Point defects in crystals that contain aluminium: gap between filled and empty levels and maximum atomic spin moment

For 12 point defects in crystals that contain aluminium, the gap between filled and empty levels and maximum atomic spin moment were calculated in VASP with HSEsol. The results are tabulated here. All structures had been relaxed with r2SCAN prior to the calculations.

| crystal | crystal structure | defect | gap between filled and empty levels (eV) | max. spin moment of an atom (μB) |
|---|---|---|---|---|
| Li3AlH6 | R-3 | Ge-doped, cell of 40 atoms | 0.4 | 0.235 |
| Al2In3As3P2 | R3m | As vacancy (site 2 of 3), cell of 29 atoms | 0.0 | 0.073 |
| AlInSbAs | P3m1 | In vacancy (next to 4 As), cell of 35 atoms | 0.0 | 0.339 |
| LaAlO3 | Imma | 12.5% Zn | 0.0 | 0.088 |
| Al3Ga4Sb7 | R3m | Sb-on-Ga antisite (site 4 of 4), cell of 42 atoms | 0.0 | 0.001 |
| GaAl3N4 | Pm | O-doped, cell of 32 atoms | 0.6 | 0.126 |
| AlAs | zinc blende | Ge-doped, cell of 54 atoms | 0.1 | 0.178 |
| GaAlN2 | P3m1 | Fe-doped, cell of 32 atoms | 3.0 | 4.011 |
| MnAl2O4 | spinel | Fe-doped, cell of 56 atoms | 3.4 | 4.489 |
| Al2SiO5 | P-1 | Al vacancy (site 4 of 4), cell of 31 atoms | 1.1 | 0.657 |
| ScAl2InN4 | P3m1 | In vacancy, cell of 31 atoms | 0.7 | 0.545 |
| ScAl2BiO6 | R3 | Sc vacancy, cell of 39 atoms | 0.6 | 0.249 |

The Sb-on-Ga antisite in Al3Ga4Sb7 sits at the bottom in maximum atomic spin moment with 0.001 μB. Fe-doped MnAl2O4 sits at the top with 4.489 μB. Where the maximum atomic spin moment is larger, the gap between filled and empty levels is usually larger too. The In vacancy in AlInSbAs has a larger maximum atomic spin moment than O-doped GaAl3N4 (0.339 μB against 0.126 μB). Its gap between filled and empty levels is nevertheless smaller: 0.0 eV against 0.6 eV.